**Table of crystals of space group P4/mmm with computed volume per atom, density and formation energy**

Here we have 8 crystals of space group P4/mmm. Their volume per atom, density and formation energy were computed with PBE, using Quantum ESPRESSO. The mean atomic mass in the table is not a calculated result: it follows directly from the chemical formula.

```
crystal    volume per atom (Å³)  density (g/cm³)  formation energy (eV/atom)  mean atomic mass (u)
NaLiCl2                    20.4             2.05                     -1.8101                  25.2
NaLiSc2S4                  18.4             2.80                     -1.6059                  31.0
Rb2Zr2O5                   17.1             4.69                     -2.6645                  48.2
LiCuI2                     25.0             5.39                     -0.6360                  81.1
BaCa2PbO                   27.2             5.39                     -1.4063                  88.1
LaYNi2Se6                  21.5             6.31                     -0.7903                  81.9
RbWN2F                     14.0             7.49                     -0.6973                  63.3
Pb2SbI                     36.2             7.61                     -0.1626                 165.8
```

The largest volume per atom in the table belongs to Pb2SbI (36.2 Å³), the smallest to RbWN2F (14.0 Å³). As a rule, crystals with a larger volume per atom here also have a higher mean atomic mass, though not every pair follows it. The tendency does not hold for NaLiCl2 compared with RbWN2F. Although the volume per atom of NaLiCl2 is larger, at 20.4 Å³ against 14.0 Å³, its mean atomic mass of 25.2 u is lower than the 63.3 u of RbWN2F.